For 12 crystals that contain calcium we compute the band gap, volume per atom and density with PBE+D3(BJ) in the unnamed plane-wave code. The table gives the values. The mean atomic mass does not come from the calculations. It follows from the formula.

| crystal | mean atomic mass (u) | band gap (eV) | volume per atom (Å³) | density (g/cm³) |
|---|---|---|---|---|
| CaB6 (Pm-3m) | 15 | 0.07 | 10.0 | 2.50 |
| CaC8 (P6/mmm) | 15 | 0.00 | 10.5 | 2.39 |
| CaF2 (fluorite) | 26 | 7.30 | 13.6 | 3.17 |
| CaC4O4 (I4_1/amd) | 17 | 3.79 | 13.7 | 2.05 |
| CaO (rock salt) | 28 | 3.65 | 13.7 | 3.40 |
| CaF4 (I4/mmm) | 23 | 0.00 | 14.6 | 2.63 |
| CaF4 (Im-3m) | 23 | 0.00 | 15.4 | 2.50 |
| CaF2 (CdI2 type) | 26 | 6.59 | 16.0 | 2.70 |
| CaPt4S8 (P3m1) | 83 | 0.00 | 22.2 | 6.20 |
| CaS (rock salt) | 36 | 2.29 | 22.4 | 2.68 |
| CaS2 (R-3m) | 35 | 0.00 | 22.9 | 2.52 |
| CaSe (rock salt) | 60 | 1.98 | 25.3 | 3.91 |

Among the crystals, CaPt4S8 reaches the highest density with 6.20 g/cm³, while CaC4O4 shows the lowest density with 2.05 g/cm³. In most cases a higher density comes with a higher mean atomic mass. A comparison of CaF2 (fluorite) and CaS2 runs against this tendency. CaF2 (fluorite) has the higher density of the two (3.17 g/cm³ against 2.52 g/cm³), while its mean atomic mass (26 u) is lower than that of CaS2 (35 u). The crystal CaS2 is less dense than CaF2 (fluorite) even though its atoms are heavier. The reason is that they take up more room, 22.9 Å³ per atom against 13.6 Å³, and density is the mean atomic mass divided by the volume per atom. Going down the group in the series CaO 3.40 g/cm³, CaS 2.68 g/cm³, CaSe 3.91 g/cm³, we see no steady trend in the density.